VASP calculations with rVV10 gave the density of states near the Fermi level, energy above the bulk and maximum atomic spin moment of the 6 sheets that contain iron set out in the table.

\begin{tabular}{lrrrr}
\hline
crystal & form & DOS within 0.2 eV of the Fermi level (states/eV per atom) & energy above the bulk (J/m²) & max. spin moment of an atom (μB) \\
\hline
MnFePBr & 2 layers & 0.7 & 0.6 & 2.60 \\
Fe2P2Se3S3 & single layer & 0.6 & 0.4 & 3.27 \\
FeI2 & 2 layers & 1.1 & 0.3 & 3.38 \\
FeClO & 2 layers & 1.0 & 0.3 & 3.42 \\
FeBr2 & 2 layers & 1.0 & 0.3 & 3.47 \\
CdFeBr4 & 2 layers & 0.6 & 0.3 & 3.47 \\
\hline
\end{tabular}

By and large, the maximum atomic spin moment falls as the energy above the bulk rises. Crystals whose energy above the bulk is higher tend to have a maximum atomic spin moment that is smaller.